Density and volume per atom of crystals of two elements

We used LAMMPS with EAM to calculate the density and volume per atom of 11 crystals of two elements. The table shows what came out. Only the mean atomic mass is not a calculated result here. It follows from the formula alone.

| crystal | density (g/cm³) | volume per atom (Å³) | mean atomic mass (u) |
|---|---|---|---|
| TaW (Ama2) | 17.64 | 17.17 | 182.39 |
| AgAu3 (Pmm2) | 17.17 | 16.89 | 174.69 |
| PdPt (P-3m1) | 16.76 | 14.94 | 150.75 |
| AuPd (Fd-3m) | 15.90 | 15.84 | 151.69 |
| TaPd (R-3m) | 14.25 | 16.75 | 143.69 |
| Cu2Au (I4/mmm) | 13.34 | 13.45 | 108.02 |
| Co3Pd (Cmmm) | 9.57 | 12.29 | 70.80 |
| NiCu (P-6m2) | 8.83 | 11.49 | 61.12 |
| FeNi2 (P-6m2) | 8.57 | 11.19 | 57.74 |
| ZrAg (CsCl type) | 8.18 | 20.21 | 99.55 |
| Al5Cu (Pmmn) | 3.72 | 14.75 | 33.08 |

- The highest density we found belongs to TaW, at 17.64 g/cm³. The lowest belongs to Al5Cu, at 3.72 g/cm³.
- In general, the mean atomic mass and the density go up together, although not in every case.
- ZrAg and NiCu depart from this pattern. The mean atomic mass is higher for ZrAg (99.55 u) than for NiCu (61.12 u), yet the density of ZrAg, at 8.18 g/cm³, is lower than the 8.83 g/cm³ found for NiCu.
- ZrAg is less dense than NiCu because its volume per atom of 20.21 Å³ is larger than the 11.49 Å³ of NiCu. The bigger volume more than cancels out the heavier atoms.
- On average, the density is 8.63 g/cm³ for the 3 crystals that contain copper and 13.51 g/cm³ for the rest.